### Effective hole mass and effective electron mass for a set of crystals of space group R3m

Each row gives the calculated effective hole mass and effective electron mass of one of 16 crystals of space group R3m (PBEsol, VASP 6.6.1). Calculations of this kind leave open whether all these crystals can be made. Some are known only on paper.

```
crystal      hole mass (mₑ)  electron mass (mₑ)
Si3Ge2                 0.15               0.283
Al5BiSb4               0.14               0.063
Cd7Se3S4               0.27               0.081
MgCdTeS                0.25               0.142
FePO3                  2.56               4.481
Si5Ge2                 0.19               0.265
AlGa6As5P2             0.14               0.063
B4Sb2AsP               0.23               0.317
ScInO3                 0.69               0.290
SnPbSeS                0.58               0.392
Al3Ga4Sb7              0.07               0.026
Sr3VMnO8               3.31               1.800
Zn3BeS4                0.42               0.204
Al3Ga5As4P4            0.21               0.104
Al8Sb4AsP3             0.22               0.181
Al3Ga2As2P3            0.23               0.343
```

The effective electron mass is largest for FePO3, at 4.481 mₑ, and smallest for Al3Ga4Sb7, at 0.026 mₑ. Crystals with a larger effective electron mass mostly have a larger effective hole mass as well. The trend fails for Si3Ge2 against Cd7Se3S4. With the larger effective electron mass (0.283 mₑ against 0.081 mₑ), Si3Ge2 has the smaller effective hole mass (0.15 mₑ against 0.27 mₑ).